**Calculated minimum direct gaps of crystals of three elements**

Calculated minimum direct gaps are given for 8 crystals of three elements. The calculations used HSE06@PBE and were run in GPAW 26.7.0. The crystal structures had been relaxed with PBE before these calculations. The mean atomic mass is not a calculated quantity. It follows directly from the chemical formula.

```
crystal    structure  minimum direct gap (eV)  mean atomic mass (u)
MgPbF4        Pmn2_1                     6.07                    51
LuAlO3        I4/mcm                     5.93                    50
Mg3Zn2O5        Immm                     4.55                    28
MoTe3O12         R-3                     3.24                    42
Mg2AsBr         R-3m                     1.55                    51
Na3Li3Sb2       P3m1                     1.52                    42
ZnSiS3           R3c                     1.25                    38
In6AsP5         P3m1                     0.80                    77
```

MgPbF4 has the largest minimum direct gap in this set (6.07 eV). The smallest value is that of In6AsP5 (0.80 eV). Sorting the crystals by minimum direct gap gives no systematic ordering of the mean atomic mass. A mean minimum direct gap of 4.57 eV is found for the 3 crystals that contain oxygen, and one of 2.24 eV for the rest.